Computed minimum direct gap, density and volume per atom of crystals that contain antimony

We calculated the minimum direct gap, density and volume per atom of 19 crystals that contain antimony with LDA. The calculations were run in CP2K, and the results are collected in the table below.

| crystal | structure | minimum direct gap (eV) | density (g/cm³) | volume per atom (Å³) |
|---|---|---|---|---|
| TiCoSb | half-Heusler | 1.85 | 7.9 | 16.1 |
| ScGeSbTe4 | R3m | 0.32 | 6.2 | 28.5 |
| ScSbSe3 | Pnma | 1.00 | 5.9 | 22.8 |
| B3SbAs2 | I-4m2 | 0.96 | 5.8 | 14.6 |
| AlGa3Sb4 | P-4m2 | 0.41 | 5.4 | 27.9 |
| InAlSb2 | P-4m2 | 0.62 | 5.2 | 30.9 |
| AlInSbAs | Pmm2 | 0.27 | 5.1 | 27.8 |
| Al3GaInSb5 | R3m | 0.19 | 5.0 | 29.3 |
| Si3Sb4O12 | I-43d | 3.85 | 4.9 | 13.6 |
| Al2GaSb3 | I-4m2 | 0.78 | 4.8 | 28.2 |
| Al3InSb4 | Amm2 | 0.85 | 4.8 | 29.6 |
| AlIn2SbP2 | Imm2 | 0.32 | 4.7 | 25.8 |
| KSnSb | P6_3mc | 0.38 | 4.5 | 34.1 |
| Al4Sb3As | P3m1 | 0.38 | 4.2 | 26.8 |
| MgSiSb2 | Pna2_1 | 1.06 | 4.2 | 29.3 |
| Al6SbAs5 | P3m1 | 0.93 | 3.9 | 23.3 |
| Al2GaSbP2 | P3m1 | 0.63 | 3.8 | 22.4 |
| Al4SbAs2P | P-42m | 0.63 | 3.7 | 23.1 |
| Na3Sb | P6_3/mmc | 0.47 | 2.9 | 27.7 |

- The density ranges from 2.9 g/cm³ for Na3Sb to 7.9 g/cm³ for TiCoSb.
- In this table the minimum direct gap and the density show no clear relation to each other.
- The 3 crystals that contain phosphorus have a mean density of 4.1 g/cm³. For the others the mean is 5.0 g/cm³.

LDA usually gives volumes slightly smaller than measured, and so densities slightly too high.